The table lists the density of states near the Fermi level, outward shift of the neighbours and maximum shift of a host atom of 11 titanium vacancies, as calculated at the PBE level with Quantum ESPRESSO.

```
crystal    crystal structure                                                defect  DOS within 0.4 eV of the Fermi level (states/eV per atom)  mean outward shift of neighbours (Å)  max. shift of a host atom (Å)
Ti8Si7Ge                P2/m  Ti vacancy (next to 8 Si and 4 Ti), cell of 31 atoms                                                        0.7                                 -0.07                           0.15
TiWSi2                  Imm2                          Ti vacancy, cell of 31 atoms                                                        0.5                                 -0.07                           0.12
Ti2Al3Co3              P-4m2  Ti vacancy (next to 8 Al and 4 Co), cell of 31 atoms                                                        0.9                                 -0.06                           0.24
Ti2SiGe                 Pmmm            Ti vacancy (site 1 of 2), cell of 31 atoms                                                        0.7                                 -0.06                           0.13
TiMoC2                  R-3m                          Ti vacancy, cell of 27 atoms                                                        0.3                                  0.02                           0.15
TiRu               CsCl type                          Ti vacancy, cell of 31 atoms                                                        0.4                                  0.02                           0.08
TiN                rock salt                          Ti vacancy, cell of 31 atoms                                                        0.4                                  0.04                           0.06
TiCrS4                  Cmmm                          Ti vacancy, cell of 23 atoms                                                        0.6                                  0.05                           0.22
TiC                rock salt                          Ti vacancy, cell of 31 atoms                                                        0.2                                  0.06                           0.06
TiNbAlC                P-3m1                          Ti vacancy, cell of 31 atoms                                                        0.5                                  0.09                           0.09
HfTiC2                  R-3m                          Ti vacancy, cell of 27 atoms                                                        0.3                                  0.10                           0.11
```

Where the density of states near the Fermi level is higher, the maximum shift of a host atom is mostly larger too. The Ti vacancy in TiNbAlC goes against this: its density of states near the Fermi level is higher than that of the Ti vacancy in TiMoC2 (0.5 states/eV per atom against 0.3 states/eV per atom), yet its maximum shift of a host atom is smaller (0.09 Å against 0.15 Å). A further exception is observed for the Ti vacancy in TiRu and the Ti vacancy in HfTiC2: the density of states near the Fermi level of the Ti vacancy in TiRu is higher (0.4 states/eV per atom against 0.3 states/eV per atom), but its maximum shift of a host atom is smaller than that of the Ti vacancy in HfTiC2 (0.08 Å against 0.11 Å). Of all entries, the Ti vacancy in Ti2Al3Co3 has the highest density of states near the Fermi level and the Ti vacancy in TiC the lowest, with 0.9 states/eV per atom and 0.2 states/eV per atom respectively. When the crystals are divided according to whether they contain carbon, mean densities of states near the Fermi level of 0.3 states/eV per atom (for the 4 that do) and 0.6 states/eV per atom (for the others) are found.